# Minimum direct gaps of crystals that contain scandium

Using VASP with HSEsol, we computed the minimum direct gaps of 8 crystals that contain scandium, and the table reports the results. Relaxation of the crystal structures had been carried out earlier, with PBEsol. The mean atomic mass in the table is not a result of the calculations but follows directly from the formula.

```
crystal                mean atomic mass (u)  minimum direct gap (eV)
ScAuSn (half-Heusler)                 120.2                      1.8
ScAlN2 (P-4m2)                         25.0                      4.2
ScInO3 (P6_3/mmc)                      41.6                      3.8
Ba2ScTaO6 (P4/mmm)                     59.7                      2.5
Sc2ZnSiO6 (P2_1/c)                     27.9                      6.3
ScGaN2 (P-4m2)                         35.7                      4.0
ScAl2BiO6 (P-3m1)                      40.4                      3.6
LaSc3B4O12 (R32)                       25.5                      6.5
```

The minimum direct gap and the mean atomic mass broadly move in opposite directions: a larger minimum direct gap usually goes with a lower mean atomic mass. An example that departs from the trend is ScInO3. Its minimum direct gap of 3.8 eV lies above the 3.6 eV of ScAl2BiO6, yet its mean atomic mass is higher: 41.6 u against 40.4 u. The largest minimum direct gap in the table belongs to LaSc3B4O12 (6.5 eV), and the smallest to ScAuSn (1.8 eV).